Volume per atom and Poisson's ratio across crystals that contain oxygen

For 10 crystals that contain oxygen, the volume per atom and Poisson's ratio given below were calculated at the MACE-MPA-0 level using MACE.

| crystal | structure | volume per atom (Å³) | Poisson's ratio |
|---|---|---|---|
| LaScO3 | P2_1/m | 16.273 | 0.302 |
| TiPbTeO2 | P4/mmm | 18.956 | 0.306 |
| Zn5BeO6 | P31m | 11.353 | 0.336 |
| ScAlIn2O6 | R3 | 11.665 | 0.302 |
| BaSr2Sn3O9 | Cmmm | 14.128 | 0.245 |
| SiSn3O8 | P2 | 11.114 | 0.297 |
| BaSrRu2O6 | Amm2 | 13.191 | 0.307 |
| Ba2ZrSnO6 | P4/mmm | 15.049 | 0.250 |
| ScAlO3 | R3m | 10.610 | 0.285 |
| Y2GeSnO7 | Cm | 15.359 | 0.338 |

In terms of Poisson's ratio, Y2GeSnO7 (0.338) and BaSr2Sn3O9 (0.245) mark the two ends of the range. The volume per atom and the Poisson's ratio of these crystals do not appear to be related in any systematic way.